For 9 crystals of four elements, this entry gives density and mean nearest-neighbour distance as obtained from PBEsol calculations in VASP. Only the formula is needed for the mean atomic mass, which is therefore not a result of the calculations.

<table>
<tr><th>crystal</th><th>density (g/cm³)</th><th>mean atomic mass (u)</th><th>mean nearest-neighbour distance (Å)</th></tr>
<tr><td>ScZn3InO6 (R3m)</td><td>5.50</td><td>41.08</td><td>1.9911</td></tr>
<tr><td>MgZnHg2S4 (P3m1)</td><td>5.56</td><td>77.39</td><td>2.4285</td></tr>
<tr><td>Cu2HgSnTe4 (Fmm2)</td><td>6.72</td><td>119.60</td><td>2.6180</td></tr>
<tr><td>Cd2Sn2Bi3Sb (C2)</td><td>6.88</td><td>151.37</td><td>2.8318</td></tr>
<tr><td>Ti2PtMoSi4 (Pm)</td><td>7.08</td><td>62.39</td><td>2.4690</td></tr>
<tr><td>Al2Cd4AgIr (R3m)</td><td>8.66</td><td>100.46</td><td>2.6932</td></tr>
<tr><td>HfNb4VN6 (P3m1)</td><td>9.21</td><td>57.09</td><td>2.1657</td></tr>
<tr><td>Zr2Hf2NbN5 (R-3m)</td><td>10.27</td><td>70.24</td><td>2.2308</td></tr>
<tr><td>TaCrRu2N4 (P3m1)</td><td>10.42</td><td>61.39</td><td>2.0572</td></tr>
</table>

TaCrRu2N4 shows the highest density in the table (10.42 g/cm³), while ScZn3InO6 shows the lowest (5.50 g/cm³). The mean atomic mass gives little guide to the density here. Similar mean atomic mass does not imply similar density: Ti2PtMoSi4 (62.39 u, 7.08 g/cm³) and TaCrRu2N4 (61.39 u, 10.42 g/cm³) show this. Averaged over the 3 crystals that contain nitrogen, the density is 9.97 g/cm³, against 6.73 g/cm³ for the rest.